**Mean nearest-neighbour distance, transverse speed of sound, bulk modulus and shear modulus for a set of crystals of four elements**

Below are mean nearest-neighbour distance, transverse speed of sound, bulk modulus and shear modulus for 10 crystals of four elements, as obtained from calculations with PET-OMAD-S in UPET 0.3.1.

| crystal | structure | mean nearest-neighbour distance (Å) | transverse speed of sound (km/s) | bulk modulus (GPa) | shear modulus (GPa) |
|---|---|---|---|---|---|
| Ta3Mo3C5N | P2 | 2.190 | 4.0 | 305.65 | 186 |
| Y6ScGaN8 | C2/m | 2.336 | 4.1 | 167.41 | 99 |
| Hf4SiGe3S4 | I-42m | 2.608 | 2.9 | 131.97 | 76 |
| ZrTi3Ni4Sn4 | P-43m | 2.553 | 3.0 | 127.93 | 69 |
| Y2Sc3GaN6 | R3 | 2.086 | 3.6 | 147.01 | 59 |
| Cd4TeSe2S | C2/m | 2.759 | 2.0 | 60.40 | 28 |
| Al2InSbAs2 | P3m1 | 2.542 | 2.3 | 54.37 | 25 |
| Sn4TeSe2S | C2/m | 2.955 | 1.9 | 49.95 | 23 |
| Li2Ga2Se3S | Cm | 2.352 | 2.0 | 37.30 | 16 |
| K2InAgCl6 | Fm-3m | 2.749 | 1.7 | 31.79 | 10 |

The data show a tendency for transverse speed of sound to decrease as mean nearest-neighbour distance increases: entries with a larger mean nearest-neighbour distance mostly have a lower transverse speed of sound. Compared with Li2Ga2Se3S, Hf4SiGe3S4 has a larger mean nearest-neighbour distance (2.608 Å against 2.352 Å) but a higher transverse speed of sound (2.9 km/s against 2.0 km/s), contrary to the tendency. Similar mean nearest-neighbour distance does not imply similar transverse speed of sound: Y6ScGaN8 (2.336 Å, 4.1 km/s) and Li2Ga2Se3S (2.352 Å, 2.0 km/s) are an example.